Scope: 9 crystals that contain niobium. Quantities: mean nearest-neighbour distance, density of states near the Fermi level and density. Method: BLYP, run in VASP 6.6.1. The mean atomic mass is given for reference. It comes from the formula, not from the calculations.

| crystal | structure | mean atomic mass (u) | mean nearest-neighbour distance (Å) | DOS within 0.2 eV of the Fermi level (states/eV per atom) | density (g/cm³) |
|---|---|---|---|---|---|
| NbSiAs | P4/nmm | 65.3 | 2.67 | 0.24 | 6.3 |
| ZrNb3C4 | Cmmm | 52.2 | 2.28 | 0.38 | 7.2 |
| Nb2AlC | P6_3/mmc | 56.2 | 2.39 | 0.44 | 6.1 |
| Ti2NbN3 | P-3m1 | 38.4 | 2.16 | 0.49 | 6.2 |
| NbMo5 | P4/mmm | 95.4 | 2.79 | 0.63 | 9.4 |
| Nb2AlN | R-3m | 56.7 | 2.40 | 0.72 | 6.4 |
| ZrNbIr2 | Amm2 | 142.1 | 2.71 | 0.72 | 12.8 |
| Ta3Nb2Ru3 | R-3m | 129.0 | 2.79 | 1.04 | 12.1 |
| Nb2Ru | I4/mmm | 95.6 | 2.82 | 1.04 | 9.0 |

Of all entries, Nb2Ru has the largest mean nearest-neighbour distance (2.82 Å). The smallest belongs to Ti2NbN3 (2.16 Å). Sorting by mean atomic mass shows a tendency: a higher mean atomic mass is usually paired with a larger mean nearest-neighbour distance. One exception is ZrNbIr2 against Nb2Ru: ZrNbIr2 has the higher mean atomic mass (142.1 u against 95.6 u), yet its mean nearest-neighbour distance is smaller (2.71 Å against 2.82 Å).